### Mean nearest-neighbour distance and density: crystals that contain cadmium

This table holds calculated mean nearest-neighbour distance and density for 13 crystals that contain cadmium. The method is PET-OMat-S+D3(BJ), and the program is UPET. Mean atomic mass comes straight from the formula, not from the calculations.

| crystal | mean nearest-neighbour distance (Å) | density (g/cm³) | mean atomic mass (u) |
|---|---|---|---|
| ZnCdHgSe3 (P3m1) | 2.557 | 6.3 | 103 |
| ZnCdO2 (P-4m2) | 2.052 | 6.1 | 52 |
| Cd3HgSe4 (Pm) | 2.655 | 6.1 | 107 |
| CdHgS2 (P6_3mc) | 2.547 | 6.1 | 94 |
| ZnCdO2 (P3m1) | 2.034 | 6.1 | 52 |
| CdS (NiAs type) | 2.729 | 5.9 | 72 |
| Cd8TeSe6S (F-43m) | 2.630 | 5.5 | 96 |
| Cd3TeSeS (P3m1) | 2.642 | 5.4 | 96 |
| MgZnCd2Te4 (P3m1) | 2.740 | 5.3 | 103 |
| Cd7Se2S5 (R3m) | 2.559 | 5.0 | 79 |
| Cd4SeS3 (P-43m) | 2.557 | 5.0 | 78 |
| CdHgCl4 (P-4m2) | 2.538 | 4.8 | 76 |
| ZnAl4CdSe8 (C2) | 2.424 | 4.5 | 66 |

The mean nearest-neighbour distance ranges from 2.034 Å for ZnCdO2 (P3m1) up to 2.740 Å for MgZnCd2Te4. Crystals with a larger mean nearest-neighbour distance mostly have a higher mean atomic mass too. ZnCdHgSe3 and CdS are one counterexample. The mean nearest-neighbour distance of CdS (2.729 Å) is larger than that of ZnCdHgSe3 (2.557 Å), but the mean atomic mass of CdS (72 u) is lower than that of ZnCdHgSe3 (103 u). CdS (mean nearest-neighbour distance 2.729 Å) and MgZnCd2Te4 (mean nearest-neighbour distance 2.740 Å) are nearly level in mean nearest-neighbour distance. In mean atomic mass they differ clearly, 72 u against 103 u.